18 crystals that contain aluminium were calculated with PET-OMat-S in UPET. The table gives their formation energy and mean nearest-neighbour distance.

| crystal | formation energy (eV/atom) | mean nearest-neighbour distance (Å) |
|---|---|---|
| Al3Ag (Cmmm) | 0.00 | 2.868 |
| Ti3Al (P6_3/mmc) | -0.28 | 2.821 |
| TaAl6W (P4/mmm) | -0.05 | 2.767 |
| AlRu5 (P-62m) | -0.07 | 2.674 |
| Al4Sb3N (Cmmm) | 0.33 | 2.617 |
| Al3NiPtRu (C2/m) | -0.79 | 2.569 |
| AlCu2Ag (R3m) | -0.08 | 2.555 |
| Al3CoRu2 (Pmmm) | -0.62 | 2.542 |
| AlNiCuAg (P4mm) | -0.19 | 2.530 |
| Al2Ga3InAs6 (Pm) | -0.35 | 2.495 |
| TiAl2Co2W (P-4m2) | -0.23 | 2.486 |
| Al2Ni7Si2 (P-6m2) | -0.47 | 2.340 |
| Sc4AlGaIn4N10 (Pm) | -0.74 | 2.234 |
| YSc2AlN4 (Fmmm) | -1.56 | 2.225 |
| SrAlSnH (P3m1) | -0.45 | 2.205 |
| Al3InN4 (C2/m) | -0.75 | 2.045 |
| Mn2AlB2 (Cmmm) | -0.50 | 2.003 |
| Al2Ga6PN7 (Cm) | -0.61 | 1.965 |

Where the formation energy is higher, the mean nearest-neighbour distance is usually larger too. Compare SrAlSnH with Al3NiPtRu: formation energy -0.45 eV/atom and -0.79 eV/atom, mean nearest-neighbour distance 2.205 Å and 2.569 Å. Here the higher formation energy comes with the smaller mean nearest-neighbour distance. The mean nearest-neighbour distance ranges from 1.965 Å for Al2Ga6PN7 to 2.868 Å for Al3Ag. Al3CoRu2 and Al2Ga6PN7 have nearly the same formation energy, -0.62 eV/atom and -0.61 eV/atom, but clearly different mean nearest-neighbour distances, 2.542 Å and 1.965 Å.